### Computed formation energy and maximum zone-centre phonon frequency without LO shift for crystals of three elements

Listed below are the formation energy and maximum zone-centre phonon frequency without LO shift of 13 crystals of three elements, as calculated in the unnamed plane-wave code with r2SCAN.

<table>
<tr><th>crystal</th><th>structure</th><th>formation energy (eV/atom)</th><th>max. phonon at Γ, no LO shift (cm⁻¹)</th></tr>
<tr><td>Cd3TeSe2</td><td>P3m1</td><td>-0.68</td><td>188.97</td></tr>
<tr><td>ZnHgSe2</td><td>Cm</td><td>-0.53</td><td>206.22</td></tr>
<tr><td>LaGaRu</td><td>P4/nmm</td><td>-0.61</td><td>228.83</td></tr>
<tr><td>TiNbMo2</td><td>P2/m</td><td>-0.07</td><td>273.91</td></tr>
<tr><td>Mg5SeS4</td><td>C2/m</td><td>-1.64</td><td>320.59</td></tr>
<tr><td>ThPt2Si2</td><td>I4/mmm</td><td>-1.08</td><td>413.35</td></tr>
<tr><td>TaVSi</td><td>P3m1</td><td>0.07</td><td>429.03</td></tr>
<tr><td>CuSi2P3</td><td>Imm2</td><td>-0.27</td><td>527.42</td></tr>
<tr><td>Mo2BAs</td><td>P-6m2</td><td>-0.17</td><td>596.09</td></tr>
<tr><td>ScGaO3</td><td>R3c</td><td>-2.92</td><td>664.30</td></tr>
<tr><td>WMoC</td><td>I-4m2</td><td>-0.06</td><td>749.39</td></tr>
<tr><td>ThTi2O6</td><td>C2/m</td><td>-3.62</td><td>763.16</td></tr>
<tr><td>Si5GeN8</td><td>I-4</td><td>-1.00</td><td>955.87</td></tr>
</table>

The formation energy ranges from -3.62 eV/atom for ThTi2O6 to 0.07 eV/atom for TaVSi. For the crystals considered here, the maximum zone-centre phonon frequency without LO shift and the formation energy vary largely independently of each other. WMoC and ThTi2O6 have nearly the same maximum zone-centre phonon frequency without LO shift (749.39 cm⁻¹ and 763.16 cm⁻¹), yet their formation energy differs clearly (-0.06 eV/atom against -3.62 eV/atom). The 3 crystals that contain molybdenum have a mean formation energy of -0.10 eV/atom, against -1.23 eV/atom for the remaining crystals.